# Electron affinity, band gap and ionisation energy of films that contain phosphorus

For 10 films that contain phosphorus, the electron affinity, band gap and ionisation energy were calculated with r2SCAN, using the unnamed code. The results are given in the following table. Structural relaxation had been carried out earlier with PBEsol, not with the method of these calculations.

```json
[
  {"crystal": "SbPO4(010)", "crystal structure": "P2_1/m", "film": "10.9 Å", "electron affinity (eV)": 3.09, "band gap (eV)": 3.970, "ionisation energy (eV)": 7.061},
  {"crystal": "In5As3P2(11-20)", "crystal structure": "R3m", "film": "8.5 Å", "electron affinity (eV)": 3.89, "band gap (eV)": 1.374, "ionisation energy (eV)": 5.264},
  {"crystal": "AlIn4Sb2P3(11-20)", "crystal structure": "R3m", "film": "8.6 Å", "electron affinity (eV)": 3.89, "band gap (eV)": 1.306, "ionisation energy (eV)": 5.199},
  {"crystal": "Ga5SbAs2P2(100)", "crystal structure": "Imm2", "film": "8.0 Å", "electron affinity (eV)": 4.01, "band gap (eV)": 0.861, "ionisation energy (eV)": 4.870},
  {"crystal": "AlGa4As4P(010)", "crystal structure": "Cm", "film": "7.9 Å", "electron affinity (eV)": 4.05, "band gap (eV)": 1.321, "ionisation energy (eV)": 5.370},
  {"crystal": "In5Bi2P3(100)", "crystal structure": "I-4m2", "film": "8.8 Å", "electron affinity (eV)": 4.06, "band gap (eV)": 0.393, "ionisation energy (eV)": 4.452},
  {"crystal": "GaInAsP(010)", "crystal structure": "Cm", "film": "10.2 Å", "electron affinity (eV)": 4.13, "band gap (eV)": 1.169, "ionisation energy (eV)": 5.298},
  {"crystal": "In5Sb2P3(100)", "crystal structure": "I-4m2", "film": "6.5 Å", "electron affinity (eV)": 4.55, "band gap (eV)": 0.273, "ionisation energy (eV)": 4.826},
  {"crystal": "Al2InAsP2(11-20)", "crystal structure": "P3m1", "film": "6.0 Å", "electron affinity (eV)": 4.89, "band gap (eV)": 0.781, "ionisation energy (eV)": 5.675},
  {"crystal": "Ga5InP6(010)", "crystal structure": "Cm", "film": "5.8 Å", "electron affinity (eV)": 5.07, "band gap (eV)": 0.579, "ionisation energy (eV)": 5.648}
]
```

As a tendency, the crystals whose electron affinity is larger show a smaller band gap. An exception is found in Al2InAsP2(11-20) and In5Bi2P3(100): the electron affinity of Al2InAsP2(11-20) is larger (4.89 eV against 4.06 eV), but its band gap of 0.781 eV is larger than the 0.393 eV of In5Bi2P3(100). For the 7 entries that contain indium, the mean electron affinity comes to 4.35 eV. The rest of the table averages 3.72 eV.